A survey of formation energy and volume per atom in crystals of space group Cmc2_1

For 8 crystals of space group Cmc2_1, we collect here the formation energy and volume per atom as calculated with r2SCAN using the unnamed plane-wave code. The mean atomic mass is not a calculated result but follows directly from the chemical formula.

| crystal | formation energy (eV/atom) | mean atomic mass (u) | volume per atom (Å³) |
|---|---|---|---|
| CrMo2N3 | -0.462 | 47.7 | 9.4 |
| Ga3As2P | -0.468 | 65.0 | 21.9 |
| LaTaTe4 | -0.782 | 138.4 | 33.2 |
| VMo2N3 | -0.741 | 47.5 | 9.5 |
| In3As2P | -0.379 | 87.5 | 27.5 |
| Al3As2P | -0.664 | 43.6 | 22.1 |
| Ga3AsN2 | -0.404 | 52.0 | 14.4 |
| Ga3Sb2As | -0.275 | 87.9 | 26.7 |

No obvious connection between the mean atomic mass and the formation energy emerges from these values. CrMo2N3 and VMo2N3 have nearly the same mean atomic mass (47.7 u and 47.5 u), yet their formation energy values differ clearly, at -0.462 eV/atom and -0.741 eV/atom.